Computed electron affinity, minimum direct gap and ionisation energy for films that contain oxygen

The table lists electron affinity, minimum direct gap and ionisation energy for 11 films that contain oxygen. We compute all values with PBE0@PBE in GPAW. The structures come from an earlier relaxation with r2SCAN, a different method from the one used here.

```
crystal	crystal structure	film	electron affinity (eV)	minimum direct gap (eV)	ionisation energy (eV)
KClO3(010)	P2_1/m	5.6 Å	0.7	7.756	8.4
ZrSiO4(110)	I4_1/amd	9.4 Å	2.4	7.146	9.5
YNbO4(001)	P2/c	10.5 Å	2.5	6.320	8.8
Al2O3(11-20)	R3m	10.6 Å	2.5	6.054	8.4
Li5AlO4(010)	Pmmn	12.8 Å	1.1	5.410	6.5
La2SO2(10-11)	P-3m1	6.2 Å	0.7	5.199	5.8
HfNbNO3(100)	P2_1	9.9 Å	3.5	4.810	8.2
SnSiO4(100)	P-42_1m	9.1 Å	4.5	4.600	9.1
MgSb2O6(100)	P4_2/mnm	7.1 Å	5.6	4.270	9.9
TaNO(001)	P2_1/c	5.2 Å	3.7	3.860	7.5
ZnO(110)	zinc blende	6.4 Å	4.1	3.760	7.8
```

We see a general tendency for a larger minimum direct gap to go with a smaller electron affinity. Not every pair follows the pattern. For YNbO4(001) and La2SO2(10-11), the minimum direct gaps are 6.320 eV and 5.199 eV, so YNbO4(001) has the larger minimum direct gap, yet the electron affinities are 2.5 eV and 0.7 eV, and the electron affinity of YNbO4(001) is the larger one.